**Computed formation energy, volume per atom and density of states near the Fermi level for a set of crystals that contain germanium**

Using VASP with PBEsol, we calculated the formation energy, volume per atom and density of states near the Fermi level of 6 crystals that contain germanium. The table summarizes the values.

```
crystal             formation energy (eV/atom)  volume per atom (Å³)  DOS within 0.2 eV of the Fermi level (states/eV per atom)
LaTaGe2O6 (P4/mmm)                       −1.58                15.276                                                       0.28
Pt2SiGe (Pmc2_1)                         −0.61                15.552                                                       0.24
TaPdGe (P4/nmm)                          −0.24                16.515                                                       0.64
Co3Si4Ge (R3)                            −0.15                11.992                                                       0.64
Cu2GeTe3 (Imm2)                          −0.06                26.232                                                       0.18
Ge5Sn2Pb (P3m1)                           0.16                27.605                                                       0.26
```

Of the crystals in the table, Ge5Sn2Pb has the largest volume per atom, at 27.605 Å³, and Co3Si4Ge has the smallest, at 11.992 Å³. The volume per atom and the formation energy mostly move in the same direction. A crystal with a larger volume per atom usually also has a higher formation energy. One exception: Pt2SiGe has a larger volume per atom than Co3Si4Ge (15.552 Å³ against 11.992 Å³), while the formation energy of Pt2SiGe is lower (−0.61 eV/atom against −0.15 eV/atom). LaTaGe2O6 and Pt2SiGe have nearly the same volume per atom (15.276 Å³ and 15.552 Å³), yet their values of formation energy differ clearly: −1.58 eV/atom and −0.61 eV/atom.